For 7 point defects in crystals that contain sulfur we calculated the distance to the site's neighbours and change in volume per atom with PBEsol, using VASP 6.6.1, and collected the results in the table below.

\begin{tabular}{lrrrr}
\hline
crystal & crystal structure & defect & mean distance to neighbours (Å) & change in volume (\%) \\
\hline
MgZn4SeS4 & R3m & Sb-doped, cell of 30 atoms & 2.629 & 2.55 \\
Cd8SeS7 & Cmmm & 7.14\% P & 2.687 & 0.21 \\
CuRh2S4 & spinel & Sb-doped, cell of 28 atoms & 2.536 & 4.91 \\
CrCuS2 & R3m & Al-doped, cell of 28 atoms & 2.467 & 0.42 \\
MnCr2S4 & spinel & Bi-doped, cell of 28 atoms & 2.595 & 4.74 \\
ZnS & R3m & 20\% Sb & 2.609 & 6.64 \\
CdS & zinc blende & P-doped, cell of 32 atoms & 2.480 & 0.05 \\
\hline
\end{tabular}

We see no clear connection between the distance to the site's neighbours and the change in volume per atom of these crystals. The largest change in volume per atom here is that of ZnS with 20% Sb, 6.64 %, and the smallest is that of P-doped CdS, 0.05 %.